Computed elastic constant C11 and transverse speed of sound across crystals that contain strontium

What follows is a table of elastic constant C11 and transverse speed of sound for 12 crystals that contain strontium, computed with PET-OMAD-S in UPET.

| crystal | structure | C11 (GPa) | transverse speed of sound (km/s) |
|---|---|---|---|
| SrO | rock salt | 173.5 | 3.304 |
| Sr6BiSbN2 | Fm-3m | 113.0 | 2.850 |
| SrGa4 | Fmmm | 64.1 | 1.614 |
| SrHfO3 | cubic perovskite | 355.2 | 3.616 |
| SrSe | rock salt | 98.9 | 2.398 |
| SrIF | P4/nmm | 64.4 | 1.702 |
| SrAl2H2 | P-3m1 | 113.2 | 3.409 |
| SrPb3 | Cu3Au type | 50.5 | 1.283 |
| Sr3SnO | Pm-3m | 89.4 | 2.678 |
| Sr2BIN2 | R-3m | 76.9 | 1.684 |
| SrAs2O6 | P-31m | 265.8 | 3.449 |
| BaSrBi6 | P4/mmm | 63.3 | 1.400 |

Mostly, the crystals with a higher elastic constant C11 also show a higher transverse speed of sound. Compare SrO with SrAl2H2: SrO has the higher elastic constant C11, 173.5 GPa against 113.2 GPa, while its transverse speed of sound of 3.304 km/s is lower than the 3.409 km/s of SrAl2H2. For the 4 entries that contain oxygen, the mean transverse speed of sound comes to 3.262 km/s. The remaining crystals average 2.042 km/s.